### Crystals that contain scandium compared by elastic constant C44, mean nearest-neighbour distance and heat capacity at 300 K

The table lists the elastic constant C44, mean nearest-neighbour distance and heat capacity at 300 K of 7 crystals that contain scandium, calculated with PBEsol in VASP 6.6.1.

```
crystal            C44 (GPa)  mean nearest-neighbour distance (Å)  isobaric heat capacity at 300 K (J/(K·mol of atoms))
ScTe (NiAs type)        68.3                                2.910                                                 24.74
ScAg2 (I4/mmm)          55.7                                2.878                                                 24.73
ScAlAg2 (Heusler)       59.4                                2.819                                                 24.57
Cs2NaScF6 (Fm-3m)       23.7                                2.280                                                 23.58
Sc2AlN3 (I4/mmm)       183.0                                2.092                                                 18.99
ScAgO2 (P6_3/mmc)       12.9                                2.064                                                 20.25
ScAlO3 (R3c)           104.1                                1.913                                                 17.83
```

The heat capacity at 300 K ranges from 17.83 J/(K·mol of atoms) for ScAlO3 to 24.74 J/(K·mol of atoms) for ScTe. In most cases, a crystal with a larger mean nearest-neighbour distance also shows a higher heat capacity at 300 K. Compare Sc2AlN3 with ScAgO2: the mean nearest-neighbour distance is 2.092 Å for Sc2AlN3 and 2.064 Å for ScAgO2, while the heat capacity at 300 K is 18.99 J/(K·mol of atoms) and 20.25 J/(K·mol of atoms). So the crystal with the larger mean nearest-neighbour distance here has the lower heat capacity at 300 K. The mean heat capacity at 300 K is 20.46 J/(K·mol of atoms) among the 3 crystals that contain aluminium, compared with 23.32 J/(K·mol of atoms) among the others.